Computed values of mean nearest-neighbour distance and density for crystals of space group Pmm2

I used SIESTA with PBE+D3(BJ) to calculate the mean nearest-neighbour distance and density of 8 crystals of space group Pmm2. The table collects the results. No calculation was needed for the mean atomic mass, since the formula fixes it.

| crystal | mean nearest-neighbour distance (Å) | density (g/cm³) | mean atomic mass (u) |
|---|---|---|---|
| CaMgAsI | 2.7267 | 3.074 | 66.6 |
| AlGaIn2Sb4 | 2.7262 | 5.230 | 101.7 |
| MgZn2CdTe4 | 2.7075 | 5.121 | 97.2 |
| Al2GaInSb2As2 | 2.5660 | 4.758 | 79.0 |
| Al4BiSbP2 | 2.4891 | 4.122 | 62.6 |
| MgZn3Se4 | 2.4886 | 4.610 | 67.0 |
| ZnSn3O4 | 2.1402 | 5.723 | 60.7 |
| Si3SnC4 | 1.9247 | 4.456 | 31.4 |

The mean nearest-neighbour distance ranges from 1.9247 Å for Si3SnC4 to 2.7267 Å for CaMgAsI. In most pairs of crystals, the one with the higher mean atomic mass also has the larger mean nearest-neighbour distance. I note MgZn2CdTe4 and CaMgAsI as one departure from the rule. The mean atomic mass of MgZn2CdTe4 (97.2 u) is higher than that of CaMgAsI (66.6 u), and still its mean nearest-neighbour distance, 2.7075 Å, is smaller than 2.7267 Å.

I cannot tell from these calculations whether every crystal listed here can be made. Some are known only on paper.